**Results for films that contain manganese: density of states near the Fermi level, net spin moment per atom and work function**

Using GPAW with PBEsol, I calculated the density of states near the Fermi level, net spin moment per atom and work function of 6 films that contain manganese, and these are the values.

| crystal | crystal structure | film | DOS within 0.2 eV of the Fermi level (states/eV per atom) | net moment per atom (μB) | work function (eV) |
|---|---|---|---|---|---|
| MnCoNiPd(110) | Pmm2 | 6.4 Å | 1.0 | 1.63 | 4.9 |
| MnAl2Co(110) | – | 8 Å, Al at the surface | 0.8 | 0.67 | 4.8 |
| MnS2(001) | Pa-3 | 8.2 Å | 0.5 | 0.55 | 4.8 |
| MnFeNiPd(110) | P4mm | 3.8 Å | 0.9 | 2.03 | 4.7 |
| YMn2GeC(100) | Cmcm | 7.4 Å | 0.7 | 0.61 | 4.0 |
| Mn3Cd2S5(001) | – | 12 Å, Cd at the surface | 0.4 | 1.23 | 3.1 |

The density of states near the Fermi level and the work function tend to go together: a higher density of states near the Fermi level mostly comes with a larger work function. This does not hold for MnFeNiPd(110) and MnS2(001). With 0.9 states/eV per atom against 0.5 states/eV per atom, MnFeNiPd(110) has the higher density of states near the Fermi level, yet its work function is smaller: 4.7 eV against 4.8 eV.